**Calculated values of density of states near the Fermi level, substitution energy, change in volume per atom and distance to the site's neighbours for point defects in crystals that contain hafnium**

Calculations with r2SCAN+D3(BJ) in the unnamed plane-wave code were carried out for 9 point defects in crystals that contain hafnium. The resulting density of states near the Fermi level, substitution energy, change in volume per atom and distance to the site's neighbours are summarized in the table.

| crystal | crystal structure | defect | DOS within 0.4 eV of the Fermi level (states/eV per atom) | substitution energy (eV) | change in volume (%) | mean distance to neighbours (Å) |
|---|---|---|---|---|---|---|
| Hf2TiTaSe8 | C2/m | Sb-doped, cell of 36 atoms | 0.328 | 1.93 | 0.70 | 2.8106 |
| Hf2TaSnS8 | P3m1 | La-doped, cell of 48 atoms | 0.264 | 1.87 | 1.61 | 2.7438 |
| HfNbSnS6 | P3m1 | Ti-doped, cell of 36 atoms | 0.264 | 0.94 | -1.28 | 2.4459 |
| HfPtTe2Se2 | P3m1 | Bi-doped, cell of 24 atoms | 0.286 | 0.59 | -1.40 | 2.7228 |
| Hf4TaTe4S6 | P-3m1 | I-doped, cell of 60 atoms | 0.340 | -0.15 | -0.02 | 2.9227 |
| HfTe2 | CdI2 type | I-doped, cell of 27 atoms | 0.267 | -0.25 | 0.36 | 2.9984 |
| Hf3WSe8 | Pmm2 | Br-doped, cell of 24 atoms | 0.465 | -0.57 | -0.22 | 2.7817 |
| HfC | rock salt | S-doped, cell of 54 atoms | 0.134 | -1.01 | 1.39 | 2.4622 |
| HfTa2C3 | I4/mmm | O-doped, cell of 30 atoms | 0.253 | -3.35 | 0.28 | 2.3392 |

Crystals with a higher density of states near the Fermi level tend to have a larger distance to the site's neighbours as well. An exception to this tendency is provided by Br-doped Hf3WSe8 and I-doped HfTe2: Br-doped Hf3WSe8 has the higher density of states near the Fermi level of the two (0.465 states/eV per atom against 0.267 states/eV per atom), yet its distance to the site's neighbours (2.7817 Å) is smaller than that of I-doped HfTe2 (2.9984 Å). When the table is divided into the 3 crystals that contain tellurium and the others, mean distances to the site's neighbours of 2.8813 Å and 2.5972 Å are found, respectively.

The defects are treated as neutral, and their energies refer to atoms exchanged with the pure elements.